Calculations with LAMMPS at the Tersoff level yielded the outward shift of the neighbours and maximum shift of a host atom reported below for 20 silicon vacancies.

```json
[
  {"crystal": "Si11C", "crystal structure": "Pm", "defect": "Si vacancy (site 8 of 11), cell of 23 atoms", "mean outward shift of neighbours (Å)": 0.341, "max. shift of a host atom (Å)": 0.546},
  {"crystal": "SiGe", "crystal structure": "I-4m2", "defect": "Si vacancy (next to 4 Si), −0.8% biaxial strain in the (001) plane, cell of 29 atoms", "mean outward shift of neighbours (Å)": 0.214, "max. shift of a host atom (Å)": 0.214},
  {"crystal": "Si2Ge", "crystal structure": "C2/m", "defect": "Si vacancy (site 4 of 4), cell of 35 atoms", "mean outward shift of neighbours (Å)": 0.205, "max. shift of a host atom (Å)": 0.235},
  {"crystal": "Si3Ge2", "crystal structure": "Imm2", "defect": "Si vacancy (site 3 of 6), cell of 29 atoms", "mean outward shift of neighbours (Å)": 0.193, "max. shift of a host atom (Å)": 0.247},
  {"crystal": "SiGe4", "crystal structure": "Imma", "defect": "Si vacancy, cell of 29 atoms", "mean outward shift of neighbours (Å)": 0.188, "max. shift of a host atom (Å)": 0.234},
  {"crystal": "Si13Ge3", "crystal structure": "Cm", "defect": "Si vacancy (site 11 of 13), cell of 31 atoms", "mean outward shift of neighbours (Å)": 0.169, "max. shift of a host atom (Å)": 0.816},
  {"crystal": "Si3Ge5", "crystal structure": "P-42m", "defect": "Si vacancy (site 1 of 2), −1% biaxial strain in the (001) plane, cell of 31 atoms", "mean outward shift of neighbours (Å)": 0.153, "max. shift of a host atom (Å)": 0.154},
  {"crystal": "Si15Ge", "crystal structure": "P3m1", "defect": "Si vacancy (site 12 of 15), cell of 47 atoms", "mean outward shift of neighbours (Å)": 0.140, "max. shift of a host atom (Å)": 0.255},
  {"crystal": "SiGe3", "crystal structure": "P6_3mc", "defect": "Si vacancy, cell of 31 atoms", "mean outward shift of neighbours (Å)": 0.124, "max. shift of a host atom (Å)": 0.128},
  {"crystal": "SiC", "crystal structure": "P3m1", "defect": "Si vacancy (site 5 of 5), cell of 39 atoms", "mean outward shift of neighbours (Å)": 0.005, "max. shift of a host atom (Å)": 0.005},
  {"crystal": "Si5C3", "crystal structure": "P-43m", "defect": "Si vacancy (next to 4 Si), cell of 31 atoms", "mean outward shift of neighbours (Å)": -0.093, "max. shift of a host atom (Å)": 0.093},
  {"crystal": "Si3Ge7", "crystal structure": "Imm2", "defect": "Si vacancy (site 1 of 2), cell of 29 atoms", "mean outward shift of neighbours (Å)": -0.429, "max. shift of a host atom (Å)": 1.141},
  {"crystal": "Si7Ge3", "crystal structure": "R3m", "defect": "Si vacancy (site 4 of 7), cell of 39 atoms", "mean outward shift of neighbours (Å)": -0.450, "max. shift of a host atom (Å)": 1.158},
  {"crystal": "Si4Ge3", "crystal structure": "R3m", "defect": "Si vacancy (site 5 of 8), cell of 41 atoms", "mean outward shift of neighbours (Å)": -0.451, "max. shift of a host atom (Å)": 1.144},
  {"crystal": "Si4Ge", "crystal structure": "R3m", "defect": "Si vacancy (site 7 of 8), cell of 29 atoms", "mean outward shift of neighbours (Å)": -0.455, "max. shift of a host atom (Å)": 1.129},
  {"crystal": "Si2Ge5", "crystal structure": "C2/m", "defect": "Si vacancy (next to 3 Ge and 1 Si), cell of 27 atoms", "mean outward shift of neighbours (Å)": -0.461, "max. shift of a host atom (Å)": 1.139},
  {"crystal": "Si7C", "crystal structure": "Amm2", "defect": "Si vacancy (site 2 of 5), cell of 31 atoms", "mean outward shift of neighbours (Å)": -0.501, "max. shift of a host atom (Å)": 1.694},
  {"crystal": "Si5Ge7", "crystal structure": "Cm", "defect": "Si vacancy (site 4 of 5), cell of 35 atoms", "mean outward shift of neighbours (Å)": -0.592, "max. shift of a host atom (Å)": 2.462},
  {"crystal": "Si9Ge", "crystal structure": "Cm", "defect": "Si vacancy (site 6 of 9), cell of 29 atoms", "mean outward shift of neighbours (Å)": -0.622, "max. shift of a host atom (Å)": 2.504},
  {"crystal": "Si11Ge3", "crystal structure": "R3m", "defect": "Si vacancy (site 9 of 11), cell of 41 atoms", "mean outward shift of neighbours (Å)": -0.622, "max. shift of a host atom (Å)": 2.549}
]
```

The largest maximum shift of a host atom in the table is found for the Si vacancy in Si11Ge3, at 2.549 Å, and the smallest for the Si vacancy in SiC, at 0.005 Å. The outward shift of the neighbours tends to decrease as the maximum shift of a host atom increases, so that crystals whose maximum shift of a host atom is larger mostly show a smaller outward shift of the neighbours. This trend does not hold for every pair, however. Of the Si vacancy in Si11C and the Si vacancy in SiC, the Si vacancy in Si11C has the larger maximum shift of a host atom (0.546 Å against 0.005 Å), yet its outward shift of the neighbours (0.341 Å) is larger than that of the Si vacancy in SiC (0.005 Å).